## Exercise: substitution energy, distance to the site's neighbours and change in volume per atom across titanium-doped crystals that contain tantalum

Using UPET 0.3.1 with PET-OMat-S, substitution energy, distance to the site's neighbours and change in volume per atom were computed for 10 titanium-doped crystals that contain tantalum, and these values make up the table below.

```
crystal   crystal structure                                                                defect  substitution energy (eV)  mean distance to neighbours (Å)  change in volume (%)
Ta                      bcc                                            Ti-doped, cell of 32 atoms                       0.2                           2.8720                 −0.19
TaNbAl6              P4/mmm                                            Ti-doped, cell of 32 atoms                       0.1                           2.8188                 −0.17
Ta7Nb                 Im-3m                                            Ti-doped, cell of 32 atoms                       0.2                           2.8729                 −0.20
LiTaO3                  R3c                                            Ti-doped, cell of 40 atoms                       1.6                           2.0029                 −0.05
TaNb3CN3               P4mm                                            Ti-doped, cell of 32 atoms                      −1.2                           2.2100                 −0.59
TaNi3                  Pmmn                                            Ti-doped, cell of 32 atoms                      −0.3                           2.5849                 −0.52
HfTaNbC3               P3m1                                            Ti-doped, cell of 24 atoms                      −0.8                           2.2348                 −0.79
TaNb2C3               P-3m1                                            Ti-doped, cell of 24 atoms                      −1.0                           2.2197                 −0.80
TaSiC2                 P3m1  Ti-doped, +1.5% biaxial strain in the (0001) plane, cell of 32 atoms                      −0.7                           2.0725                 −0.45
Ta3CN2                 Amm2                                            Ti-doped, cell of 36 atoms                      −0.4                           2.1791                 −0.40
```

As a rule, though not without exceptions, a higher substitution energy goes together with a larger change in volume per atom in this table. Against the tendency, Ti-doped Ta7Nb combines a higher substitution energy than Ti-doped TaNbAl6 (0.2 eV against 0.1 eV) with a change in volume per atom that is smaller (−0.20 % against −0.17 %).